Maximum zone-centre phonon frequency without LO shift and volume per atom of crystals of space group C222 from calculation

This table gives the maximum zone-centre phonon frequency without LO shift and volume per atom of 8 crystals of space group C222. Every value was computed with PET-MAD-S 1.6 using UPET.

| crystal | max. phonon at Γ, no LO shift (cm⁻¹) | volume per atom (Å³) |
|---|---|---|
| AlGa5Sb6 | 312.6 | 29.0 |
| In5Pb3 | 125.2 | 28.4 |
| Ge2BiSb3Se8 | 177.1 | 26.8 |
| CuAuSn8 | 151.8 | 24.8 |
| Ba2YTaF12 | 626.7 | 15.4 |
| Sr2YTaF12 | 634.8 | 14.1 |
| Ca2YTaF12 | 647.7 | 13.0 |
| Be2CuH6 | 2217.4 | 8.1 |

Sorting by volume per atom shows a tendency: the larger the volume per atom, the lower the maximum zone-centre phonon frequency without LO shift, with some departures. AlGa5Sb6 and CuAuSn8 run against this tendency: AlGa5Sb6 has the larger volume per atom of the two (29.0 Å³ against 24.8 Å³), yet its maximum zone-centre phonon frequency without LO shift is higher (312.6 cm⁻¹ against 151.8 cm⁻¹). Along the series Ca2YTaF12 647.7 cm⁻¹, Sr2YTaF12 634.8 cm⁻¹, Ba2YTaF12 626.7 cm⁻¹, only one element changes, moving down its group, and the maximum zone-centre phonon frequency without LO shift falls at each step.